The formation energy and volume per atom in the following table were computed in GPAW with r2SCAN, for 9 crystals that contain germanium.

| crystal | formation energy (eV/atom) | volume per atom (Å³) |
|---|---|---|
| Zr2HfTiSi4Ge4 (C2) | -0.469 | 16.61 |
| Pd2SiGe (Pmc2_1) | -0.452 | 15.51 |
| MgGeAs2 (P3m1) | -0.232 | 25.23 |
| Ge2SeS (R-3m) | -0.153 | 20.72 |
| Ge3Te2S (I4/mmm) | 0.003 | 24.29 |
| Si11Ge5 (Pm) | 0.026 | 20.97 |
| Ge3C2 (Imm2) | 0.462 | 13.71 |
| GeC (P3m1) | 0.844 | 11.95 |
| WSiGe2 (P-4m2) | 0.942 | 22.38 |

WSiGe2 has the highest formation energy in the table, 0.942 eV/atom, and Zr2HfTiSi4Ge4 the lowest, -0.469 eV/atom. The volume per atom does not follow the formation energy in any obvious pattern here.